Calculated maximum atomic spin moment and Fermi velocity for 8 crystals of space group Pmmm (PBE, FLEUR).

| crystal | max. spin moment of an atom (μB) | mean Fermi velocity (×10⁵ m/s) |
|---|---|---|
| FeNiPdIr | 3.08 | 3.244 |
| MnNiPdPt | 3.64 | 3.523 |
| FeCoNiRe | 0.55 | 2.352 |
| TiCoCu2 | 0.66 | 3.191 |
| Ni2AuIr | 0.25 | 2.018 |
| NiPdPt2 | 0.85 | 2.734 |
| ZnFeNi2 | 2.78 | 3.742 |
| Ni3Pt | 0.74 | 2.259 |

Of all entries, MnNiPdPt shows the largest maximum atomic spin moment (3.64 μB) and Ni2AuIr the smallest (0.25 μB). There is a general tendency here for a higher Fermi velocity to go with a larger maximum atomic spin moment. Compare FeCoNiRe with Ni3Pt: FeCoNiRe has the higher Fermi velocity (2.352 ×10⁵ m/s against 2.259 ×10⁵ m/s) but the smaller maximum atomic spin moment (0.55 μB against 0.74 μB). The 3 crystals that contain palladium have a mean maximum atomic spin moment of 2.52 μB, the others one of 1.00 μB. Similar Fermi velocity, different maximum atomic spin moment: FeNiPdIr has 3.244 ×10⁵ m/s and 3.08 μB, TiCoCu2 has 3.191 ×10⁵ m/s and 0.66 μB.